Calculation setup: PET-OMat-S, code UPET 0.3.1. The table gives minimum optical phonon frequency, density, maximum zone-centre phonon frequency without LO shift and volume per atom for 12 crystals that contain silicon.

```json
[
  {"crystal": "Si9Ge3N16", "structure": "P1", "min. optical phonon at Γ (cm⁻¹)": 148, "density (g/cm³)": 3.69, "max. phonon at Γ, no LO shift (cm⁻¹)": 997.09, "volume per atom (Å³)": 11.17},
  {"crystal": "Zr2Si3C5", "structure": "P3m1", "min. optical phonon at Γ (cm⁻¹)": 40, "density (g/cm³)": 4.22, "max. phonon at Γ, no LO shift (cm⁻¹)": 849.87, "volume per atom (Å³)": 12.85},
  {"crystal": "Nb3CoNi4Si4", "structure": "Pm", "min. optical phonon at Γ (cm⁻¹)": 110, "density (g/cm³)": 7.25, "max. phonon at Γ, no LO shift (cm⁻¹)": 439.00, "volume per atom (Å³)": 13.07},
  {"crystal": "Ni2IrRuSi4", "structure": "Pm", "min. optical phonon at Γ (cm⁻¹)": 121, "density (g/cm³)": 8.20, "max. phonon at Γ, no LO shift (cm⁻¹)": 416.70, "volume per atom (Å³)": 13.23},
  {"crystal": "CoPd2PtSi4", "structure": "Pm", "min. optical phonon at Γ (cm⁻¹)": 79, "density (g/cm³)": 8.42, "max. phonon at Γ, no LO shift (cm⁻¹)": 414.90, "volume per atom (Å³)": 14.28},
  {"crystal": "Ta2W2Si7Ge", "structure": "Imm2", "min. optical phonon at Γ (cm⁻¹)": 127, "density (g/cm³)": 9.59, "max. phonon at Γ, no LO shift (cm⁻¹)": 377.92, "volume per atom (Å³)": 14.41},
  {"crystal": "TaSi3Ge2C2", "structure": "Pm", "min. optical phonon at Γ (cm⁻¹)": 40, "density (g/cm³)": 6.17, "max. phonon at Γ, no LO shift (cm⁻¹)": 930.36, "volume per atom (Å³)": 14.61},
  {"crystal": "NbSi2SnC2", "structure": "P3m1", "min. optical phonon at Γ (cm⁻¹)": 49, "density (g/cm³)": 5.33, "max. phonon at Γ, no LO shift (cm⁻¹)": 861.58, "volume per atom (Å³)": 15.14},
  {"crystal": "Si2GeSnO8", "structure": "C2", "min. optical phonon at Γ (cm⁻¹)": 75, "density (g/cm³)": 3.21, "max. phonon at Γ, no LO shift (cm⁻¹)": 1059.52, "volume per atom (Å³)": 16.21},
  {"crystal": "Zr2HfNbSi4", "structure": "Pmm2", "min. optical phonon at Γ (cm⁻¹)": -40, "density (g/cm³)": 6.68, "max. phonon at Γ, no LO shift (cm⁻¹)": 372.76, "volume per atom (Å³)": 17.58},
  {"crystal": "HfSi2GeO8", "structure": "P3m1", "min. optical phonon at Γ (cm⁻¹)": -123, "density (g/cm³)": 2.85, "max. phonon at Γ, no LO shift (cm⁻¹)": 1183.10, "volume per atom (Å³)": 21.17},
  {"crystal": "SiGe2Pb", "structure": "Cm", "min. optical phonon at Γ (cm⁻¹)": 34, "density (g/cm³)": 5.79, "max. phonon at Γ, no LO shift (cm⁻¹)": 411.31, "volume per atom (Å³)": 27.29}
]
```

Sorting by volume per atom roughly reverses the order by minimum optical phonon frequency, with a larger volume per atom usually meaning a lower minimum optical phonon frequency. The tendency breaks for Ta2W2Si7Ge and Zr2Si3C5. Although the volume per atom of Ta2W2Si7Ge (14.41 Å³) is larger than that of Zr2Si3C5 (12.85 Å³), the minimum optical phonon frequency of Ta2W2Si7Ge (127 cm⁻¹) is higher than that of Zr2Si3C5 (40 cm⁻¹).

A negative phonon frequency here is the usual way of writing an imaginary one. It indicates that the structure is not stable in this form.